Crystals of space group Pnma that contain ruthenium: mean nearest-neighbour distance, density and lattice parameter c

Below are 8 crystals of space group Pnma that contain ruthenium. For each, the table gives mean nearest-neighbour distance, density and lattice parameter c, calculated with PBEsol in VASP 6.6.1.

| crystal | mean nearest-neighbour distance (Å) | density (g/cm³) | c (Å) |
|---|---|---|---|
| Y3Ru | 2.76 | 5.96 | 6.2531 |
| SrRuO3 | 2.07 | 6.63 | 5.5329 |
| TiRuSi | 2.48 | 6.92 | 7.1779 |
| RuP | 2.35 | 8.34 | 6.1518 |
| RuAs | 2.45 | 9.80 | 6.3391 |
| Ru2Si | 2.44 | 9.91 | 7.3886 |
| RuGe | 2.49 | 9.96 | 6.4323 |
| HfRuSi | 2.54 | 11.00 | 7.2382 |

In most cases, the density is higher when the lattice parameter c is larger. This is a tendency, not a law. One exception is TiRuSi compared with RuAs. The lattice parameter c of TiRuSi is larger (7.1779 Å against 6.3391 Å). Its density, 6.92 g/cm³, is still lower than the 9.80 g/cm³ of RuAs.